The table lists work function and density of states near the Fermi level for 17 films with (10-10) faces, all calculated at the r2SCAN level with VASP. Structures used here were first relaxed at the PBEsol level.

```
crystal             crystal structure                     film  work function (eV)  DOS within 0.2 eV of the Fermi level (states/eV per atom)
Ni2P(10-10)                     P-62m                    5.0 Å                4.92                                                        0.5
Ru(10-10)                         hcp                    4.7 Å                4.91                                                        1.3
VP(10-10)                   NiAs type                    8.0 Å                4.84                                                        0.9
Cu5Pt(10-10)                    P-3m1                    9.1 Å                4.70                                                        0.4
NbReSi(10-10)                   P-62m                   11.8 Å                4.53                                                        0.4
MnPdGe(10-10)                   P-62m                   10.2 Å                4.48                                                        0.3
Al3CoNi2(10-10)                 P-3m1                    7.0 Å                4.48                                                        0.6
CoPdSn2(10-10)                  P-3m1                   10.2 Å                4.24                                                        0.7
HfNbC2(10-10)                    R-3m                    4.6 Å                4.21                                                        0.5
RhPb(10-10)                    P6/mmm                   11.4 Å                4.08                                                        0.6
WMo2(10-10)                 CdI2 type                    3.8 Å                4.04                                                        1.0
TiNbN2(10-10)                   P-3m1                   10.1 Å                4.00                                                        0.5
Hf(10-10)                           –  11 Å, Hf at the surface                3.92                                                        1.2
Hf3CN2(10-10)                  P6_322                   14.2 Å                3.91                                                        0.4
TiNb3Al2Ru6(10-10)              P-3m1                   11.3 Å                3.88                                                        0.5
Y(10-10)                          hcp                   12.5 Å                3.43                                                        1.6
Nb2C(10-10)                 CdI2 type                    5.4 Å                3.32                                                        0.9
```

The density of states near the Fermi level and the work function do not follow each other in any clear way here. Between Nb2C(10-10) (3.32 eV) and Ni2P(10-10) (4.92 eV) lies the whole spread of work function in this table.